# Change in volume per atom and density of states near the Fermi level across a set of point defects in crystals that contain sulfur

The 10 point defects in crystals that contain sulfur in the following table are characterised by their change in volume per atom and density of states near the Fermi level, each value being the result of a calculation with PBEsol in the unnamed plane-wave code.

```
crystal     crystal structure                      defect  change in volume (%)  DOS within 0.4 eV of the Fermi level (states/eV per atom)
CoS2                     Pa-3                    12.5% Se                  2.29                                                      0.635
TiS                 NiAs type                    12.5% Se                  1.99                                                      0.568
ScS                 rock salt                    6.25% Se                  1.06                                                      0.531
NiS                       R3m                    6.67% Cu                  0.90                                                      0.523
V2AuPdS4                P-3m1  Mn-doped, cell of 32 atoms                 -0.78                                                      0.406
Pt2TeSe2S                  Cm  Cl-doped, cell of 36 atoms                  0.76                                                      0.313
Sn4TeSe2S5                 Cm  As-doped, cell of 24 atoms                  0.75                                                      0.211
Cd2SnSe2S                P3m1                    12.5% Ga                 -0.81                                                      0.157
CuAsS                    Pnma  Sn-doped, cell of 48 atoms                  0.86                                                      0.154
TaAgS3                   Cmcm  Mo-doped, cell of 30 atoms                 -0.80                                                      0.148
```

The changes in volume per atom range from -0.81 % for Cd2SnSe2S with 12.5% Ga up to 2.29 % for CoS2 with 12.5% Se. A tendency can be seen between the two properties, in that a larger change in volume per atom usually comes with a higher density of states near the Fermi level. Compare Sn-doped CuAsS and Mn-doped V2AuPdS4. Although the change in volume per atom of Sn-doped CuAsS is larger (0.86 % against -0.78 %), its density of states near the Fermi level (0.154 states/eV per atom) is lower than the 0.406 states/eV per atom of Mn-doped V2AuPdS4.